I calculated the elastic constant C44 and minimum optical phonon frequency of 15 crystals of space group F-43m with PET-OMat-S, using UPET 0.3.1, and collect the results in the table below.

| crystal | C44 (GPa) | min. optical phonon at Γ (cm⁻¹) |
|---|---|---|
| ErYCdHg | 37 | 56.58 |
| LiLu4ScS8 | 24 | 48.18 |
| LiMgPdSn | 61 | 122.29 |
| ZrHfNb4 | 26 | 106.62 |
| GaCu2Ag | 54 | 119.97 |
| LuNbMo4 | 55 | 141.53 |
| Ni2AuSn | 41 | 109.14 |
| ScTaV4 | 2 | 67.48 |
| TiMnRhGe | 98 | 206.61 |
| LiInCdNi | 57 | 122.58 |
| ScAlCdPt | 59 | 93.19 |
| CoNi2Pd | 102 | 152.57 |
| MnInNiAu | 44 | 86.42 |
| FeMo4S8 | 32 | 105.07 |
| CrCoIrPb | 74 | 128.43 |

The calculated minimum optical phonon frequency is lowest for LiLu4ScS8, with 48.18 cm⁻¹, and highest for TiMnRhGe, with 206.61 cm⁻¹. As a rule, though not without exception, a crystal with a higher minimum optical phonon frequency also has a higher elastic constant C44 here. This does not hold for ZrHfNb4 and MnInNiAu. Although ZrHfNb4 has the higher minimum optical phonon frequency (106.62 cm⁻¹ against 86.42 cm⁻¹), its elastic constant C44 (26 GPa) is lower than that of MnInNiAu (44 GPa). A further exception is found for GaCu2Ag and ScAlCdPt: GaCu2Ag has the higher minimum optical phonon frequency (119.97 cm⁻¹ against 93.19 cm⁻¹), yet its elastic constant C44 of 54 GPa is lower than the 59 GPa of ScAlCdPt. The 3 crystals that contain scandium have a mean minimum optical phonon frequency of 69.62 cm⁻¹, compared with 121.48 cm⁻¹ for the remaining ones.